The table below lists the distance to the site's neighbours and change in volume per atom of 10 point defects in crystals that contain hafnium, all calculated at the MACE-MPA-0 level with MACE.

\begin{tabular}{lrrrr}
\hline
crystal & crystal structure & defect & mean distance to neighbours (Å) & change in volume (\%) \\
\hline
HfVSi & P4/nmm & 25\% Zr & 2.73 & 0.9 \\
Zr4HfC2N3 & R3m & Cl-doped, cell of 30 atoms & 2.57 & 2.8 \\
Hf3Ge2 & P4/mbm & 16.7\% Zr & 2.80 & 0.6 \\
Hf2CO & R-3m & Nb-doped, cell of 28 atoms & 2.33 & -0.4 \\
HfB2 & P6/mmm & 12.5\% Mg & 2.51 & -0.6 \\
HfTi3O8 & P2 & 12.5\% F & 2.18 & 2.7 \\
HfTiCO & R3m & Zr-doped, cell of 28 atoms & 2.29 & 1.7 \\
HfNi2Si2 & I4/mmm & Pt-doped, cell of 25 atoms & 2.38 & 1.7 \\
ZrHf5N6 & C2/m & 5.56\% O & 2.36 & 0.3 \\
HfTa2C3 & P2/m & 16.7\% Si & 2.49 & 7.3 \\
\hline
\end{tabular}

Of the crystals in the table, HfTa2C3 with 16.7% Si has the largest change in volume per atom, at 7.3 %, and HfB2 with 12.5% Mg the smallest, at -0.6 %. As far as these crystals are concerned, the distance to the site's neighbours and the change in volume per atom seem to vary independently. Although the distance to the site's neighbours of HfB2 with 12.5% Mg, 2.51 Å, is close to that of HfTa2C3 with 16.7% Si, 2.49 Å, their changes in volume per atom differ markedly, at -0.6 % and 7.3 %.